**Lithium-doped crystals compared by change in volume per atom and distance to the site's neighbours**

The table lists change in volume per atom and distance to the site's neighbours for 11 lithium-doped crystals. All values were calculated with CHGNet 0.3.0 in the chgnet package.

| crystal | crystal structure | defect | change in volume (%) | mean distance to neighbours (Å) |
|---|---|---|---|---|
| Cd2SnSe3 | P-3m1 | Li-doped, cell of 24 atoms | -2.364 | 2.953 |
| InSb | zinc blende | Li-doped, cell of 32 atoms | -1.970 | 2.788 |
| ZnO | rock salt | Li-doped, cell of 32 atoms | -1.433 | 2.195 |
| Ga2CdTe4 | I-4 | Li-doped, cell of 35 atoms | -1.267 | 2.743 |
| GaSb | zinc blende | Li-doped, cell of 32 atoms | -1.049 | 2.720 |
| ZnAgPt2 | P4/mmm | Li-doped, cell of 32 atoms | -0.976 | 2.752 |
| MgZnO2 | P-6m2 | Li-doped, cell of 32 atoms | -0.441 | 2.141 |
| Mg3ZnO4 | Pmm2 | Li-doped, +0.75% biaxial strain in the (010) plane, cell of 32 atoms | -0.244 | 2.117 |
| AlCuO2 | R-3m | Li-doped, cell of 28 atoms | -0.013 | 1.872 |
| Zn5HgTeS5 | P3m1 | Li-doped, cell of 36 atoms | 0.013 | 2.425 |
| MgO | zinc blende | Li-doped, cell of 32 atoms | 1.244 | 2.069 |

The change in volume per atom and the distance to the site's neighbours tend to move in opposite directions. Crystals with a larger change in volume per atom mostly have a smaller distance to the site's neighbours. The trend fails for Li-doped ZnAgPt2 and Li-doped ZnO. By change in volume per atom, Li-doped ZnAgPt2 is ahead: -0.976 % against -1.433 %. By distance to the site's neighbours, the result is larger for Li-doped ZnAgPt2: 2.752 Å against 2.195 Å. The change in volume per atom spans from -2.364 % for Li-doped Cd2SnSe3 to 1.244 % for Li-doped MgO. Of the crystals listed, 3 contain magnesium. On average, their change in volume per atom is 0.186 %. For the others it is -1.132 %.